## Calculated mean nearest-neighbour distance, work function and density of states near the Fermi level for films with (11-20) faces

Using the unnamed code at the PBE level, we have calculated the mean nearest-neighbour distance, work function and density of states near the Fermi level of 16 films with (11-20) faces, and the table below sets them side by side.

```
crystal           crystal structure                    film  mean nearest-neighbour distance (Å)  work function (eV)  DOS within 0.2 eV of the Fermi level (states/eV per atom)
NbN(11-20)                NiAs type                   6.0 Å                               2.0761               3.814                                                       0.68
MoN(11-20)                 P6_3/mmc                   7.1 Å                               2.1021               4.217                                                       0.62
Nb3CN2(11-20)                 P-6m2                   9.0 Å                               2.1513               4.028                                                       0.52
LaI(11-20)                NiAs type                   6.0 Å                               3.2836               2.514                                                       1.31
CoPt(11-20)                       –  8 Å, Co at the surface                               2.5418               4.853                                                       1.26
InBP2(11-20)                   P3m1                   5.5 Å                               2.0963               4.928                                                       0.31
Ni3Ir(11-20)                   R-3m                   6.5 Å                               2.4253               4.574                                                       1.81
HfVWC3(11-20)                  P3m1                   6.3 Å                               2.0311               3.916                                                       0.57
Si5C3(11-20)                    R3m                   4.8 Å                               1.8115               4.683                                                       0.26
TaW2MoN4(11-20)                P3m1                   7.2 Å                               2.1084               4.338                                                       0.60
Ge2PbC(11-20)                 P-6m2                   7.9 Å                               2.1255               3.979                                                       0.36
CuAuSn2(11-20)                P-6m2                   8.6 Å                               2.6637               4.370                                                       0.39
Ba2N(11-20)                    R-3m                   8.1 Å                               2.5152               1.922                                                       0.42
HfTaNb2N4(11-20)               P3m1                   6.0 Å                               2.0800               3.921                                                       0.60
AlNi(11-20)                    R-3m                   4.1 Å                               2.4717               4.336                                                       0.91
Nb2WCN2(11-20)                 P3m1                   5.9 Å                               2.0998               4.177                                                       0.63
```

Comparing the density of states near the Fermi level with the work function, we find no clear pattern connecting the two for these crystals. In the table, InBP2(11-20) has the largest work function and Ba2N(11-20) the smallest, with values of 4.928 eV and 1.922 eV respectively.